Using VASP 6.6.1 with PBEsol, I calculated the density and volume per atom of 7 crystals that contain nitrogen, and these are the values.

| crystal | structure | density (g/cm³) | volume per atom (Å³) |
|---|---|---|---|
| Sr2CaSbN | P4/mmm | 4.55 | 25.60 |
| HfTi2N3 | C2/c | 8.70 | 10.07 |
| ZrWMoN3 | Cmc2_1 | 10.82 | 10.56 |
| Ag4BN2Cl | P4/mmm | 6.78 | 15.49 |
| Nb3AlC2N2 | Cm | 6.96 | 10.66 |
| Sc2Al3In2N7 | Cm | 5.65 | 10.47 |
| YAl3P3N | Cm | 2.97 | 19.37 |

In general, where the density is higher, the volume per atom tends to be smaller. An exception to this tendency: Nb3AlC2N2 has a density of 6.96 g/cm³, above the 5.65 g/cm³ of Sc2Al3In2N7, but its volume per atom (10.66 Å³) is larger than that of Sc2Al3In2N7 (10.47 Å³). Although each atom of Nb3AlC2N2 takes up more room than in Sc2Al3In2N7, Nb3AlC2N2 has the higher density. This is because its mean atomic mass is larger (44.7 u against 35.6 u). The largest volume per atom I found is that of Sr2CaSbN (25.60 Å³). The smallest volume per atom is that of HfTi2N3 (10.07 Å³).